Crystals that contain chlorine and their calculated minimum direct gaps

For 6 crystals that contain chlorine, the following table gives the minimum direct gaps as calculated with optB86b-vdW in VASP. A relaxation with r2SCAN+D3(BJ) provides the crystal structures used here. The formula fixes the mean atomic mass, so this column does not depend on the calculations.

| crystal | structure | mean atomic mass (u) | minimum direct gap (eV) |
|---|---|---|---|
| Cd2I3Cl | R-3m | 106.8 | 1.878 |
| PCl2 | P-1 | 34.0 | 2.480 |
| AlClO | Pmmn | 26.1 | 6.184 |
| C4S3Cl4 | P-1 | 26.0 | 1.809 |
| C8NCl4 | P-1 | 19.4 | 1.148 |
| H5C9SClO | P-1 | 11.6 | 1.291 |

AlClO has the largest minimum direct gap in the table, 6.184 eV, and C8NCl4 has the smallest, 1.148 eV. The table shows a general tendency for the mean atomic mass to increase along with the minimum direct gap, although not in every case. An exception is AlClO: its minimum direct gap of 6.184 eV is larger than that of Cd2I3Cl (1.878 eV), while its mean atomic mass of 26.1 u is lower than that of Cd2I3Cl (106.8 u).